Table of minimum direct gaps for crystals that contain caesium

For 8 crystals that contain caesium, the minimum direct gaps were computed with r2SCAN using VASP 6.6.1, and the results are collected in the following table. The crystal structures used here had previously been relaxed with PBE. The mean atomic mass listed for each crystal is fixed by its formula rather than computed.

<table>
<tr><th>crystal</th><th>structure</th><th>minimum direct gap (eV)</th><th>mean atomic mass (u)</th></tr>
<tr><td>CsSrCl3</td><td>P1</td><td>5.85</td><td>65.4</td></tr>
<tr><td>Cs4RbBr2Cl3</td><td>P4/mmm</td><td>5.14</td><td>88.3</td></tr>
<tr><td>CsSrBr3</td><td>P1</td><td>5.07</td><td>92.0</td></tr>
<tr><td>CsBa2Br5</td><td>I4/mcm</td><td>4.90</td><td>100.9</td></tr>
<tr><td>CsSrI3</td><td>P1</td><td>4.53</td><td>120.2</td></tr>
<tr><td>CsPb2Br5</td><td>I4/mcm</td><td>3.58</td><td>118.4</td></tr>
<tr><td>CsGeI2Cl</td><td>Pmmm</td><td>2.22</td><td>99.0</td></tr>
<tr><td>Cs2Sn2I3Br3</td><td>Pmmm</td><td>0.56</td><td>112.4</td></tr>
</table>

When the crystals are compared in pairs, the one with the higher mean atomic mass usually has the smaller minimum direct gap. A counterexample is CsSrI3, whose mean atomic mass (120.2 u) is higher than that of CsGeI2Cl (99.0 u) but whose minimum direct gap (4.53 eV) is larger than the value for CsGeI2Cl (2.22 eV). The smallest minimum direct gap was calculated for Cs2Sn2I3Br3, 0.56 eV, whereas CsSrCl3 reaches the largest minimum direct gap in the set, 5.85 eV.